Formation energy, lattice parameter a and density of crystals of space group Pmm2

We calculated the formation energy, lattice parameter a and density of 6 crystals of space group Pmm2 with TM, using VASP, and collect the values below. Mean atomic masses are taken from the formulas and do not depend on the calculations.

| crystal | mean atomic mass (u) | formation energy (eV/atom) | a (Å) | density (g/cm³) |
|---|---|---|---|---|
| HfTa2NbN4 | 86 | −1.318 | 2.9652 | 12.992 |
| TaNbN2 | 75 | −1.276 | 2.8836 | 11.601 |
| Ta2NbVN4 | 70 | −1.240 | 2.9033 | 11.323 |
| Ta2WMoN4 | 87 | −0.756 | 2.8778 | 13.829 |
| Nb2NiPt | 110 | −0.357 | 2.7453 | 12.079 |
| Ta2WMoC4 | 86 | −0.247 | 2.8504 | 13.187 |

The lattice parameter a spans from 2.7453 Å for Nb2NiPt to 2.9652 Å for HfTa2NbN4. In most pairs of crystals, the one with the larger lattice parameter a has the lower formation energy. Ta2NbVN4 and TaNbN2 go against this tendency. Ta2NbVN4 has the larger lattice parameter a (2.9033 Å against 2.8836 Å), yet its formation energy, −1.240 eV/atom, is higher than that of TaNbN2, −1.276 eV/atom. A similar lattice parameter a does not guarantee a similar formation energy. TaNbN2 and Ta2WMoN4 have lattice parameters a of 2.8836 Å and 2.8778 Å but formation energies of −1.276 eV/atom and −0.756 eV/atom.